Reading a table of crystals of space group R3m that contain sulfur: minimum optical phonon frequency and maximum zone-centre phonon frequency without LO shift

The minimum optical phonon frequency and maximum zone-centre phonon frequency without LO shift of 13 crystals of space group R3m that contain sulfur appear in the table that follows. They come from calculations with PBEsol, carried out in VASP 6.6.1. Unlike the other columns, the mean atomic mass needs no calculation beyond the formula itself.

| crystal | min. optical phonon at Γ (cm⁻¹) | max. phonon at Γ, no LO shift (cm⁻¹) | mean atomic mass (u) |
|---|---|---|---|
| CuSiPS | 87 | 545.11 | 39 |
| CuSiSbS | 56 | 528.37 | 61 |
| Mg3CdSe3S | 59 | 315.08 | 57 |
| Zn3CdSe2S2 | 38 | 331.42 | 66 |
| Mg4CdSe2S3 | 33 | 380.77 | 46 |
| CuSiAsS | 71 | 548.66 | 50 |
| AlCdPS | 67 | 419.69 | 51 |
| BePbSeS | 28 | 578.01 | 82 |
| KNbS3 | 88 | 383.47 | 46 |
| AuSbS2 | -30 | 330.54 | 96 |
| Ge4SnTe2S3 | 38 | 241.02 | 76 |
| Zn4CdSeS4 | 35 | 340.52 | 58 |
| InAgSO | 59 | 326.99 | 68 |

The minimum optical phonon frequency and the mean atomic mass broadly move in opposite directions: the crystals with a higher minimum optical phonon frequency are, for the most part, those with a lower mean atomic mass. Compare InAgSO with Mg4CdSe2S3: InAgSO has the higher minimum optical phonon frequency, 59 cm⁻¹ as against 33 cm⁻¹, and yet its mean atomic mass (68 u) is higher than that of Mg4CdSe2S3 (46 u). Averaged over the 3 crystals that contain silicon, the minimum optical phonon frequency comes to 71 cm⁻¹, compared with 42 cm⁻¹ for the rest. Consider the crystals that differ only in one element taken from the same group: CuSiPS 87 cm⁻¹, CuSiAsS 71 cm⁻¹, CuSiSbS 56 cm⁻¹. The minimum optical phonon frequency drops at each step down the group. Of all the crystals listed, KNbS3 has the highest minimum optical phonon frequency (88 cm⁻¹) and AuSbS2 the lowest (-30 cm⁻¹).

If any of the tabulated phonon frequencies is negative, we conclude that the structure is not stable in this form, since a negative value here represents an imaginary frequency. It should be borne in mind that such calculations cannot tell us whether every one of these crystals can be made. Some exist only on paper.